Crystals that contain hydrogen, calculated Young's modulus, band gap and formation energy

Below are Young's modulus, band gap and formation energy of 6 crystals that contain hydrogen, all computed with LDA in SIESTA.

```json
[
  {"crystal": "Na4H3I (Pm-3m)", "Young's modulus (GPa)": 33.89, "band gap (eV)": 2.76, "formation energy (eV/atom)": -0.4557},
  {"crystal": "TiSnH6 (Fm-3m)", "Young's modulus (GPa)": 38.31, "band gap (eV)": 0.00, "formation energy (eV/atom)": 0.2331},
  {"crystal": "Na4H3Cl (Pm-3m)", "Young's modulus (GPa)": 47.86, "band gap (eV)": 3.15, "formation energy (eV/atom)": -0.7250},
  {"crystal": "KMgHBr2 (Pmmm)", "Young's modulus (GPa)": 49.60, "band gap (eV)": 3.92, "formation energy (eV/atom)": -1.4944},
  {"crystal": "BaSrH4 (P4/mmm)", "Young's modulus (GPa)": 55.54, "band gap (eV)": 0.25, "formation energy (eV/atom)": -0.7126},
  {"crystal": "BaCaLi2H6 (Fm-3m)", "Young's modulus (GPa)": 117.34, "band gap (eV)": 1.54, "formation energy (eV/atom)": -0.7351}
]
```

The Young's modulus is highest for BaCaLi2H6, at 117.34 GPa, and lowest for Na4H3I, at 33.89 GPa. The formation energy is mostly lower where the Young's modulus is higher. Compare TiSnH6 with Na4H3I. With 38.31 GPa, TiSnH6 has the higher Young's modulus (against 33.89 GPa), yet its formation energy of 0.2331 eV/atom is higher than the -0.4557 eV/atom of Na4H3I.